Below are 19 crystals with the bcc structure with their density of states near the Fermi level, lattice parameter a and Fermi velocity. The values come from PBEsol calculations in SIESTA 5.4.2.

<table>
<tr><th>crystal</th><th>DOS within 0.2 eV of the Fermi level (states/eV per atom)</th><th>a (Å)</th><th>mean Fermi velocity (×10⁵ m/s)</th></tr>
<tr><td>V</td><td>1.7</td><td>2.968</td><td>4.10</td></tr>
<tr><td>In</td><td>0.5</td><td>3.734</td><td>15.32</td></tr>
<tr><td>Sn</td><td>0.6</td><td>3.788</td><td>14.80</td></tr>
<tr><td>Ag</td><td>0.3</td><td>3.241</td><td>13.92</td></tr>
<tr><td>Sb</td><td>0.6</td><td>3.775</td><td>14.58</td></tr>
<tr><td>Fe</td><td>0.9</td><td>2.791</td><td>4.16</td></tr>
<tr><td>Li</td><td>0.5</td><td>3.406</td><td>8.43</td></tr>
<tr><td>Cu</td><td>0.3</td><td>2.828</td><td>11.14</td></tr>
<tr><td>Sc</td><td>2.5</td><td>3.616</td><td>2.36</td></tr>
<tr><td>Ti</td><td>2.2</td><td>3.214</td><td>3.09</td></tr>
<tr><td>Bi</td><td>0.6</td><td>3.948</td><td>13.89</td></tr>
<tr><td>Re</td><td>1.0</td><td>3.087</td><td>7.67</td></tr>
<tr><td>Zr</td><td>1.7</td><td>3.526</td><td>4.30</td></tr>
<tr><td>Sr</td><td>0.8</td><td>4.621</td><td>3.44</td></tr>
<tr><td>Hf</td><td>1.7</td><td>3.490</td><td>4.14</td></tr>
<tr><td>Mg</td><td>0.4</td><td>3.547</td><td>11.66</td></tr>
<tr><td>Al</td><td>0.4</td><td>3.224</td><td>16.41</td></tr>
<tr><td>Au</td><td>0.3</td><td>3.256</td><td>14.26</td></tr>
<tr><td>Pb</td><td>0.6</td><td>3.939</td><td>13.41</td></tr>
</table>

The lattice parameter a does not follow the Fermi velocity in any evident way in these data. At 4.621 Å, the lattice parameter a of Sr is the largest in the table. That of Fe, 2.791 Å, is the smallest.